### Crystals that contain tungsten and their Poisson's ratio and density of states near the Fermi level

The table below lists Poisson's ratio and density of states near the Fermi level for 10 crystals that contain tungsten, all calculated with PBEsol in VASP 6.6.1.

| crystal | structure | Poisson's ratio | DOS within 0.2 eV of the Fermi level (states/eV per atom) |
|---|---|---|---|
| NbW2 | cubic Laves | 0.36 | 1.1 |
| TiTaW2 | F-43m | 0.35 | 1.1 |
| Nb3W | P2/m | 0.40 | 1.0 |
| TaCoW2 | F-43m | 0.34 | 0.8 |
| Ti3Zn2W | P4/mmm | 0.31 | 0.8 |
| TaW3 | P4_2/mmc | 0.33 | 0.6 |
| NbReW2 | P4mm | 0.30 | 0.5 |
| WMoC | P3m1 | 0.28 | 0.5 |
| NbWC2 | P4/mmm | 0.26 | 0.4 |
| WP | NiAs type | 0.24 | 0.4 |

Crystals with a higher density of states near the Fermi level tend to have a higher Poisson's ratio as well. Against the trend, TiTaW2 combines a higher density of states near the Fermi level than Nb3W (1.1 states/eV per atom versus 1.0 states/eV per atom) with a lower Poisson's ratio (0.35 versus 0.40). Of the crystals listed, Nb3W has the highest Poisson's ratio, 0.40, and WP the lowest, 0.24.